This table reports the estimated Vickers hardness and minimum optical phonon frequency of 12 crystals that contain aluminium, calculated with MACE-MPA-0 using MACE.

| crystal | structure | estimated Vickers hardness (GPa) | min. optical phonon at Γ (cm⁻¹) |
|---|---|---|---|
| Al4In2As5P | Cm | 4.55 | 53 |
| AlGaIn6N8 | P3m1 | 9.19 | 78 |
| AlIn2As2P | Imm2 | 4.25 | 62 |
| Al4P3N | Amm2 | 6.68 | 111 |
| Al3InSb2As2 | Amm2 | 3.79 | 45 |
| GaAlAs2 | R3m | 5.18 | 71 |
| AlGaB2N4 | P-42m | 20.72 | 246 |
| Al2Ga4PN5 | P3m1 | 10.63 | 64 |
| AlGaIn2Sb4 | Amm2 | 3.13 | 36 |
| Al8AsP7 | R3 | 6.01 | 107 |
| AlGa3InSb5 | Imm2 | 3.59 | 42 |
| Al7Sb3P4 | R3m | 4.71 | 35 |

Across the table, the minimum optical phonon frequency ranges from 35 cm⁻¹ for Al7Sb3P4 to 246 cm⁻¹ for AlGaB2N4. Crystals with a higher minimum optical phonon frequency tend to have a higher estimated Vickers hardness as well. One deviation concerns Al3InSb2As2 and Al7Sb3P4, where the minimum optical phonon frequency is higher for Al3InSb2As2 (45 cm⁻¹, compared with 35 cm⁻¹ for Al7Sb3P4) but the estimated Vickers hardness of Al3InSb2As2 (3.79 GPa) is lower than that of Al7Sb3P4 (4.71 GPa). The tendency is also broken by Al8AsP7 and Al2Ga4PN5, since Al8AsP7, despite its higher minimum optical phonon frequency (107 cm⁻¹, compared with 64 cm⁻¹ for Al2Ga4PN5), has an estimated Vickers hardness of 6.01 GPa, which is lower than the 10.63 GPa of Al2Ga4PN5. Averaged over the 4 entries that contain nitrogen, the minimum optical phonon frequency is 125 cm⁻¹, whereas the remaining crystals average 56 cm⁻¹.

Whether each of these crystals can actually be made is not shown by such calculations. Some are known only on paper.